Calculated elastic constant C11, maximum zone-centre phonon frequency without LO shift and Young's modulus for crystals of the CsCl type

This table records the elastic constant C11, maximum zone-centre phonon frequency without LO shift and Young's modulus obtained for 6 crystals of the CsCl type. All values were calculated with PW91 in SIESTA.

| crystal | C11 (GPa) | max. phonon at Γ, no LO shift (cm⁻¹) | Young's modulus (GPa) |
|---|---|---|---|
| LiAg | 54.99 | 294 | 45 |
| CuPd | 168.44 | 207 | 115 |
| LiHg | 64.94 | 308 | 70 |
| AlIr | 303.36 | 294 | 246 |
| ZrCu | 146.33 | 164 | 85 |
| TiAu | 137.15 | 129 | 66 |

AlIr had the highest elastic constant C11 in the table (303.36 GPa), and LiAg had the lowest elastic constant C11 (54.99 GPa). Crystals with a higher elastic constant C11 mostly had a higher Young's modulus as well. TiAu and LiHg did not follow this tendency. TiAu had the higher elastic constant C11 of the two (137.15 GPa against 64.94 GPa), but its Young's modulus of 66 GPa was lower than the 70 GPa of LiHg.